# Minimum optical phonon frequency and density for crystals that contain sulfur, as calculated

The following table holds 14 crystals that contain sulfur. For each of them the minimum optical phonon frequency and density were calculated with PET-MAD-S 1.6, and the program used was UPET.

```
crystal              min. optical phonon at Γ (cm⁻¹)  density (g/cm³)
Pb4Te2SeS (C2/m)                                32.8             7.86
ZnPbS2 (R-3m)                                  -30.4             6.67
SnPb2S3 (Immm)                                -122.8             6.66
Sn2SN2 (P6_3/mmc)                              -37.5             6.62
ZnPbS2 (Pmmn)                                 -153.2             6.52
Li2Bi2Se3S (Imm2)                              -89.5             6.11
CaAu2SiS4 (I222)                                32.7             5.22
Cd2SeS (Pmn2_1)                                 38.6             5.16
Ga4Au4TeSe6S (Amm2)                            -34.1             4.88
MgWS4 (P2/c)                                    50.6             4.60
LaAsS3 (P2_1/m)                                 43.9             4.47
K2CdSiS4 (I-42m)                                52.5             2.58
ZrP2S6 (Fdd2)                                   34.8             2.28
Na5LiS6 (Amm2)                                  41.0             2.03
```

Of all the crystals in the table, K2CdSiS4 has the highest minimum optical phonon frequency, 52.5 cm⁻¹, and ZnPbS2 (Pmmn) the lowest, -153.2 cm⁻¹. As a rule of thumb, a higher density goes with a lower minimum optical phonon frequency in this table, with some exceptions.

One exception: Pb4Te2SeS has a higher density than Li2Bi2Se3S (7.86 g/cm³ against 6.11 g/cm³), while its minimum optical phonon frequency is higher (32.8 cm⁻¹ against -89.5 cm⁻¹). Likewise, ZnPbS2 (R-3m) has a higher density than ZnPbS2 (Pmmn) (6.67 g/cm³ and 6.52 g/cm³), while its minimum optical phonon frequency is higher: -30.4 cm⁻¹ for ZnPbS2 (R-3m) and -153.2 cm⁻¹ for ZnPbS2 (Pmmn). Newcomers sometimes take the negative values in a phonon table at face value. They are imaginary frequencies, and they tell us that the structure cannot be stable in this form.